# Calculated density of states near the Fermi level and net spin moment per atom for crystals of three elements

The workflow computed density of states near the Fermi level and net spin moment per atom for 8 crystals of three elements. It used PBE as the method and CP2K as the program. The results are collected in the following table. Structure relaxation was done in a separate step with PBE+D3(BJ). Unlike the other values, the mean atomic mass requires no calculation. The formula determines it.

```
crystal   structure  mean atomic mass (u)  DOS within 0.2 eV of the Fermi level (states/eV per atom)  net moment per atom (μB)
NbCrS4           Cm                    46                                                      0.428                      0.10
VPtS4          P2/m                    62                                                      0.439                      0.19
V3Se2S4       P-3m1                    49                                                      0.552                      0.19
NiRhCl6          C2                    47                                                      0.642                      0.13
Re2Te3Se       P3m1                   139                                                      0.890                      0.17
NbFeS4        P-6m2                    46                                                      0.920                      0.00
NbVS4         P-6m2                    45                                                      0.931                      0.00
TaFeS4         P3m1                    61                                                      1.097                      0.00
```

In this table, a higher density of states near the Fermi level tends to go with a smaller net spin moment per atom. The tendency has exceptions. Compare V3Se2S4 with NbCrS4. The density of states near the Fermi level is 0.552 states/eV per atom for V3Se2S4 and 0.428 states/eV per atom for NbCrS4, so it is higher for V3Se2S4. The net spin moment per atom is 0.19 μB for V3Se2S4 and 0.10 μB for NbCrS4, which is larger for V3Se2S4. The mean net spin moment per atom is 0.03 μB for the 3 crystals that contain niobium and 0.14 μB for all others.